Crystals of space group R-3m compared by elastic constant C33 and elastic constant C12

Here 10 crystals of space group R-3m appear with their elastic constant C33 and elastic constant C12, each computed with SevenNet-l3i5 using SevenNet.

```
crystal      C33 (GPa)  C12 (GPa)
KN3               50.7         16
Ca6MgTl           40.9         17
Zr2TeS3           78.1         24
GeSb2Te2Se2       61.3         38
LiDy4MnCd2        44.7         44
LiAlO2           242.7         97
CoNi6Pt          356.6        147
TiNbAl2Ru4       304.8        166
Hf4TiN5          393.6        176
MgZn3Si4N8       426.5        198
```

- Of all entries, MgZn3Si4N8 reaches the highest elastic constant C12 (198 GPa), while KN3 stays at the lowest (16 GPa).
- In most pairs of crystals, the one with the higher elastic constant C12 also has the higher elastic constant C33.
- LiDy4MnCd2 and Zr2TeS3 go against this tendency: LiDy4MnCd2 has the higher elastic constant C12 (44 GPa against 24 GPa), yet its elastic constant C33 is lower (44.7 GPa against 78.1 GPa).